**Table of outward shift of the neighbours and maximum gap near the Fermi level, point defects in crystals that contain phosphorus**

For 7 point defects in crystals that contain phosphorus, outward shift of the neighbours and maximum gap near the Fermi level were computed. The method was PBEsol, and the program was VASP. The table shows the results.

```
crystal,crystal structure,defect,mean outward shift of neighbours (Å),max. gap near the Fermi level (eV)
Al2GaAsP2,Imm2,"Al-on-Ga antisite, cell of 30 atoms",0.00,1.32
Ga2InP3,Imm2,"Ga vacancy, cell of 29 atoms",-0.22,1.15
GaAlP2,P3m1,"Al vacancy (site 1 of 3), cell of 35 atoms",-0.22,0.87
B5P4N,Cm,"B vacancy (site 3 of 5), cell of 29 atoms",0.17,0.81
GaIn3P4,Cm,"In-on-Ga antisite, cell of 32 atoms",0.13,0.73
Ga4As3P,Pmm2,"As-on-P antisite, cell of 32 atoms",0.07,0.72
GaIn4P5,R3m,"P vacancy (site 1 of 5), cell of 29 atoms",-0.31,0.29
```

The maximum gap near the Fermi level is largest for the Al-on-Ga antisite in Al2GaAsP2 (1.32 eV) and smallest for the P vacancy in GaIn4P5 (0.29 eV). Sorting by maximum gap near the Fermi level gives no clear order in the outward shift of the neighbours.